For 9 crystals that contain gallium we calculated the elastic constant C12 and formation energy with PBEsol in the unnamed code, and the results are in the table below. Keep in mind that the mean atomic mass is worked out from the formula alone.

| crystal | C12 (GPa) | formation energy (eV/atom) | mean atomic mass (u) |
|---|---|---|---|
| MgGa2Te4 (I-4) | 17.22 | -0.4374 | 96.3 |
| Ga4In3As7 (R3m) | 38.90 | -0.2344 | 82.0 |
| Ga4SbAsP2 (R3m) | 80.30 | -0.2580 | 67.2 |
| Ba2TaGaO6 (Fm-3m) | 125.16 | -2.8409 | 62.1 |
| GaIn5N6 (P31m) | 109.93 | -0.0822 | 60.7 |
| La2GaInO6 (R3) | 140.61 | -2.5129 | 55.8 |
| LiGa2 (fluorite) | 36.85 | -0.0095 | 48.8 |
| Y2GaInO6 (R3) | 156.38 | -2.6397 | 45.8 |
| ScGaO3 (R-3c) | 158.33 | -2.6459 | 32.5 |

On the whole, the elastic constant C12 and the mean atomic mass move in opposite directions: a higher elastic constant C12 tends to come with a lower mean atomic mass. Ba2TaGaO6 and LiGa2 do not follow this. The elastic constant C12 of Ba2TaGaO6 is higher (125.16 GPa versus 36.85 GPa), but its mean atomic mass of 62.1 u is higher than the 48.8 u of LiGa2. Of all crystals in the table, ScGaO3 has the highest elastic constant C12 (158.33 GPa) and MgGa2Te4 the lowest elastic constant C12 (17.22 GPa).